# Data on crystals of space group Pnnm: density and mean nearest-neighbour distance

For 14 crystals of space group Pnnm, the density and mean nearest-neighbour distance given here were obtained from PBEsol calculations carried out with VASP. The mean atomic mass is fixed by the formula of each crystal and is therefore not a calculated quantity.

| crystal | density (g/cm³) | mean atomic mass (u) | mean nearest-neighbour distance (Å) |
|---|---|---|---|
| RuTe2 | 8.8 | 119 | 2.61 |
| OsSe2 | 10.5 | 116 | 2.45 |
| CdAg3 | 10.4 | 109 | 2.89 |
| CuPdSn2 | 8.9 | 102 | 2.65 |
| In4Se3 | 6.1 | 99 | 2.72 |
| CoNiSn2 | 8.9 | 89 | 2.56 |
| RuSe2 | 8.0 | 86 | 2.44 |
| PbO2 | 9.3 | 80 | 2.17 |
| LiAuS2 | 5.9 | 67 | 2.44 |
| RhS2 | 5.8 | 56 | 2.34 |
| RuS2 | 6.1 | 55 | 2.27 |
| MnS2 | 4.9 | 40 | 2.21 |
| CrS2 | 4.7 | 39 | 2.23 |
| Mg2AsO5 | 3.2 | 25 | 1.81 |

The mean nearest-neighbour distance ranges from 1.81 Å for Mg2AsO5 up to 2.89 Å for CdAg3. There is a general tendency for the mean nearest-neighbour distance to be larger in crystals whose mean atomic mass is higher. OsSe2 and In4Se3 go against this: OsSe2 has the higher mean atomic mass of the two (116 u against 99 u), yet its mean nearest-neighbour distance is smaller (2.45 Å against 2.72 Å). In the series RuS2 2.27 Å, RuSe2 2.44 Å, RuTe2 2.61 Å, each step down the group brings an increase in the mean nearest-neighbour distance.